**Bulk modulus and elastic constant C44 for crystals of three elements, as calculated**

Calculations with PET-MAD-S 1.6 in UPET give the bulk modulus and elastic constant C44 for the 10 crystals of three elements in the table below.

<table>
<tr><th>crystal</th><th>bulk modulus (GPa)</th><th>C44 (GPa)</th></tr>
<tr><td>CaHgBr3 (R3c)</td><td>27.8</td><td>9.62</td></tr>
<tr><td>AlCuTe2 (R-3m)</td><td>62.5</td><td>13.12</td></tr>
<tr><td>NaSrSb (P-62m)</td><td>29.8</td><td>25.68</td></tr>
<tr><td>MgGa2As2 (R-3m)</td><td>64.3</td><td>31.63</td></tr>
<tr><td>ThCu2Si2 (P4/nmm)</td><td>118.2</td><td>32.99</td></tr>
<tr><td>La3AlC (Pm-3m)</td><td>65.7</td><td>38.49</td></tr>
<tr><td>MgPb3S4 (R-3m)</td><td>60.2</td><td>41.42</td></tr>
<tr><td>TaNbS8 (P422)</td><td>65.6</td><td>44.84</td></tr>
<tr><td>TiPtMo2 (P4_2/mmc)</td><td>205.8</td><td>61.78</td></tr>
<tr><td>ZrSiO (P4/nmm)</td><td>166.3</td><td>106.21</td></tr>
</table>

Crystals with a higher bulk modulus mostly have a higher elastic constant C44 as well. MgGa2As2 and MgPb3S4 go against the tendency. Although the bulk modulus of MgGa2As2 is higher (64.3 GPa versus 60.2 GPa), its elastic constant C44 is lower than that of MgPb3S4 (31.63 GPa versus 41.42 GPa). The elastic constant C44 ranges from 9.62 GPa for CaHgBr3 up to 106.21 GPa for ZrSiO.